### Density and volume per atom of crystals that contain barium

The table lists the density and volume per atom of 7 crystals that contain barium, calculated with PBEsol in VASP.

| crystal | structure | density (g/cm³) | volume per atom (Å³) |
|---|---|---|---|
| Ba3ZrSn2O9 | P4/mmm | 6.8 | 14.335 |
| Cs2BaSnI6 | P4/m | 4.3 | 49.787 |
| BaSr2TiCrO8 | R3m | 4.6 | 14.850 |
| Ba2SrCl6 | P-62m | 4.0 | 26.684 |
| BaSrMn2O5 | Pmmm | 6.0 | 12.794 |
| Cs2Ba2BrCl5 | Cmmm | 3.1 | 43.202 |
| BaSr2Ru3O9 | P4/mmm | 6.9 | 12.205 |

Volume per atom and density mostly move in opposite directions here. Compare Ba3ZrSn2O9 and BaSrMn2O5: the volume per atom is 14.335 Å³ against 12.794 Å³, the density 6.8 g/cm³ against 6.0 g/cm³, so Ba3ZrSn2O9 combines a larger volume per atom with a density that is higher. Ba3ZrSn2O9 takes up more volume per atom than BaSrMn2O5 but is still denser. The cause is the heavier atoms of Ba3ZrSn2O9, with a mean mass of 59.0 u compared with 46.1 u. The density ranges from 3.1 g/cm³ for Cs2Ba2BrCl5 to 6.9 g/cm³ for BaSr2Ru3O9. Averaged over the 4 crystals that contain oxygen, the density is 6.1 g/cm³. The remaining crystals average 3.8 g/cm³.